Computed band gap and net spin moment per atom of crystals that contain fluorine

We calculated band gap and net spin moment per atom for 11 crystals that contain fluorine. The method was r2SCAN. The program was VASP 6.6.1. The results are listed below. The structures used here come from an earlier relaxation with PBE.

| crystal | structure | band gap (eV) | net moment per atom (μB) |
|---|---|---|---|
| Rb2CrHgF6 | Fm-3m | 0.00 | 0.25 |
| CoF2 | rutile | 1.69 | 1.00 |
| Sr2FeO3F | P4/nmm | 0.00 | 0.68 |
| HfNiF6 | Fm-3m | 3.35 | 0.25 |
| MgNiF4 | Cmmm | 3.10 | 0.33 |
| LiNiF4 | Cmmm | 0.36 | 0.17 |
| FeCoF4 | Cmmm | 0.00 | 0.18 |
| K2ReCl2F4 | P4/mmm | 0.00 | 0.40 |
| MnNiF4 | Cmmm | 1.64 | 0.50 |
| NaMnF4 | P2_1/c | 1.64 | 0.67 |
| CrF3 | R-3c | 2.13 | 0.75 |

- No clear trend links band gap and net spin moment per atom in these data.
- The net spin moment per atom ranges from 0.17 μB for LiNiF4 to 1.00 μB for CoF2.
- For the 4 crystals that contain nickel, the net spin moment per atom averages 0.31 μB. For all others it averages 0.56 μB.